## Computed gap between filled and empty levels and maximum atomic spin moment for fluorine vacancies

The table below lists the gap between filled and empty levels and maximum atomic spin moment of 8 fluorine vacancies, as calculated with HSE06@PBE in GPAW. Prior to these calculations, all structures were relaxed with PBEsol.

```
crystal,crystal structure,defect,gap between filled and empty levels (eV),max. spin moment of an atom (μB)
BaBrF,P4/nmm,"F vacancy, cell of 23 atoms",1.09,0.028
SrF2,fluorite,"F vacancy, cell of 23 atoms",1.14,0.029
Sr3CaHF7,Amm2,"F vacancy (site 4 of 5), cell of 23 atoms",1.26,0.030
KMgF3,cubic perovskite,"F vacancy, cell of 39 atoms",1.81,0.038
RbKMg2F6,P4/mmm,"F vacancy (site 1 of 3), cell of 29 atoms",1.42,0.040
AlF3,R-3c,"F vacancy, cell of 31 atoms",2.61,0.099
PH4F,P6_3mc,"F vacancy, cell of 35 atoms",2.23,0.160
BaPbF6,R-3m,"F vacancy, +1.6% biaxial strain in the (0001) plane, cell of 23 atoms",1.33,0.245
```

The data indicate that maximum atomic spin moment and gap between filled and empty levels tend to increase together. A larger maximum atomic spin moment is mostly accompanied by a larger gap between filled and empty levels. This does not hold for the F vacancy in BaPbF6 and the F vacancy in KMgF3. The maximum atomic spin moment is 0.245 μB for the F vacancy in BaPbF6 and 0.038 μB for the F vacancy in KMgF3, whereas the gap between filled and empty levels is 1.33 eV for the F vacancy in BaPbF6 and 1.81 eV for the F vacancy in KMgF3, so that the gap between filled and empty levels of the F vacancy in BaPbF6 is smaller. At 0.245 μB, the maximum atomic spin moment of the F vacancy in BaPbF6 is the largest in this set. That of the F vacancy in BaBrF, at 0.028 μB, is the smallest.